Log entry, germanium-doped crystals: substitution energy and change in volume per atom

The table below lists the substitution energy and change in volume per atom of 13 germanium-doped crystals, all calculated with SevenNet-l3i5+D3(BJ) in SevenNet 0.13.0.

| crystal | crystal structure | defect | substitution energy (eV) | change in volume (%) |
|---|---|---|---|---|
| Cu2ZnSnSe4 | I-4 | Ge-doped, cell of 32 atoms | 0.288 | -1.5 |
| SbSI | Pnma | Ge-doped, cell of 24 atoms | 0.330 | -1.4 |
| SnSe2 | CdI2 type | Ge-doped, cell of 27 atoms | 0.688 | -1.1 |
| Al2Ga2InSb5 | R3m | Ge-doped, cell of 40 atoms | 0.137 | -1.1 |
| Zn2CuAs2O8 | P-1 | Ge-doped, cell of 26 atoms | -0.011 | -1.1 |
| Ga4Se3S | P3m1 | Ge-doped, cell of 32 atoms | 0.536 | -0.3 |
| GaInAsP | R3m | Ge-doped, cell of 32 atoms | 0.788 | 0.3 |
| Cu2HgSiSe4 | I-4 | Ge-doped, cell of 32 atoms | 0.333 | 0.8 |
| Al2GaInN4 | Cm | Ge-doped, cell of 32 atoms | 2.887 | 0.8 |
| AlIn2N3 | P3m1 | Ge-doped, cell of 24 atoms | 2.270 | 0.9 |
| AlInO3 | P6_3/mmc | Ge-doped, cell of 30 atoms | 4.520 | 1.0 |
| Si3N4 | P6_3/m | Ge-doped, cell of 28 atoms | 2.631 | 1.5 |
| AlN | wurtzite | Ge-doped, +2.4% biaxial strain in the (0001) plane, cell of 48 atoms | 7.303 | 2.4 |

Where the substitution energy is higher, the change in volume per atom is usually larger too. An exception to watch for is Ge-doped Cu2ZnSnSe4. Its substitution energy of 0.288 eV is above the -0.011 eV of Ge-doped Zn2CuAs2O8, and still its change in volume per atom (-1.5 %) is smaller than that of Ge-doped Zn2CuAs2O8 (-1.1 %).

No crystal in the table has a change in volume per atom above that of Ge-doped AlN (2.4 %) or below that of Ge-doped Cu2ZnSnSe4 (-1.5 %). Split the table in two: the 4 crystals that contain nitrogen average 1.4 % in change in volume per atom, and the rest average -0.5 %. The defect energies refer to neutral defects, with atoms exchanged with the pure elements.